A survey of crystals that contain antimony: computed shear modulus, Poisson's ratio and transverse speed of sound

The following table reports calculated values of the shear modulus, Poisson's ratio and transverse speed of sound for 10 crystals that contain antimony, obtained at the PBEsol level in the unnamed code.

```
crystal              shear modulus (GPa)  Poisson's ratio  transverse speed of sound (km/s)
Pt7Sb (Fm-3m)                       42.6            0.420                             1.470
La4Pt4BiSb3 (P-43m)                 33.7            0.339                             1.823
InCdSbS (R3m)                       18.1            0.331                             1.844
ZnAlSbSe (R3m)                      27.5            0.285                             2.419
Al5SbAs2P2 (Imm2)                   38.7            0.275                             3.381
GaAlSb2 (I-42d)                     30.1            0.260                             2.482
SbAs3 (Pm)                          29.6            0.259                             2.188
Ga4GeSb2Se (I-42m)                  30.6            0.259                             2.388
Ga4SbAs3 (P-43m)                    38.4            0.247                             2.670
LaAl2SbO6 (P4/mmm)                 127.4            0.243                             4.434
```

- On the whole, the Poisson's ratio and the transverse speed of sound move in opposite directions: where the Poisson's ratio is higher, the transverse speed of sound is usually lower.
- One departure from the trend concerns Al5SbAs2P2 and SbAs3. Although the Poisson's ratio of Al5SbAs2P2 is higher, at 0.275 compared with 0.259, its transverse speed of sound is higher, 3.381 km/s against 2.188 km/s.
- The 3 crystals that contain gallium have a mean Poisson's ratio of 0.255, compared with 0.307 for the remainder.